The table lists 12 point defects in crystals that contain calcium with their defect formation energy and maximum atomic spin moment. Every value comes from my r2SCAN calculations in VASP 6.6.1.

```json
[
  {"crystal": "Ba3CaRu2O9", "crystal structure": "P6_3/mmc", "defect": "Ru vacancy, cell of 29 atoms", "defect formation energy (eV)": 8.681, "max. spin moment of an atom (μB)": 1.7},
  {"crystal": "K2CaC2O6", "crystal structure": "R-3m", "defect": "C vacancy, cell of 32 atoms", "defect formation energy (eV)": 7.886, "max. spin moment of an atom (μB)": 0.8},
  {"crystal": "CsCaH3", "crystal structure": "cubic perovskite", "defect": "Ca vacancy, cell of 39 atoms", "defect formation energy (eV)": 7.670, "max. spin moment of an atom (μB)": 0.1},
  {"crystal": "CaSeO4", "crystal structure": "I4_1/a", "defect": "Se vacancy, cell of 23 atoms", "defect formation energy (eV)": 6.575, "max. spin moment of an atom (μB)": 0.5},
  {"crystal": "CaCl2", "crystal structure": "Pnnm", "defect": "Cl interstitial, cell of 25 atoms", "defect formation energy (eV)": 5.103, "max. spin moment of an atom (μB)": 0.5},
  {"crystal": "Ba3CaCl4F4", "crystal structure": "I4mm", "defect": "Cl vacancy (13-fold site), cell of 23 atoms", "defect formation energy (eV)": 4.850, "max. spin moment of an atom (μB)": 0.0},
  {"crystal": "CaFeSeO", "crystal structure": "Pnma", "defect": "Ca vacancy, cell of 31 atoms", "defect formation energy (eV)": 4.446, "max. spin moment of an atom (μB)": 3.7},
  {"crystal": "CaCN2", "crystal structure": "R-3m", "defect": "Cu interstitial, cell of 53 atoms", "defect formation energy (eV)": 3.882, "max. spin moment of an atom (μB)": 0.1},
  {"crystal": "CaH2", "crystal structure": "Pnma", "defect": "H interstitial, cell of 25 atoms", "defect formation energy (eV)": 2.850, "max. spin moment of an atom (μB)": 0.1},
  {"crystal": "CaNi3O4", "crystal structure": "Pm-3n", "defect": "Ni vacancy, cell of 31 atoms", "defect formation energy (eV)": 1.717, "max. spin moment of an atom (μB)": 1.1},
  {"crystal": "CaCl2O4", "crystal structure": "–", "defect": "Cl vacancy, sheet, cell of 27 atoms", "defect formation energy (eV)": 0.905, "max. spin moment of an atom (μB)": 0.4},
  {"crystal": "CaRuPb2O6", "crystal structure": "R-3", "defect": "Ca-on-Pb antisite, cell of 30 atoms", "defect formation energy (eV)": -4.013, "max. spin moment of an atom (μB)": 1.8}
]
```

As far as I can tell, knowing the defect formation energy of a crystal in this set tells you little about its maximum atomic spin moment. Of all the crystals here, the Ca vacancy in CaFeSeO has the largest maximum atomic spin moment, 3.7 μB, and the Cl vacancy in Ba3CaCl4F4 the smallest maximum atomic spin moment, 0.0 μB. If I take only the 7 crystals that contain oxygen, the maximum atomic spin moment averages 1.4 μB. The others average 0.2 μB.

The defects are neutral, and their energies are for atoms exchanged with the pure elements.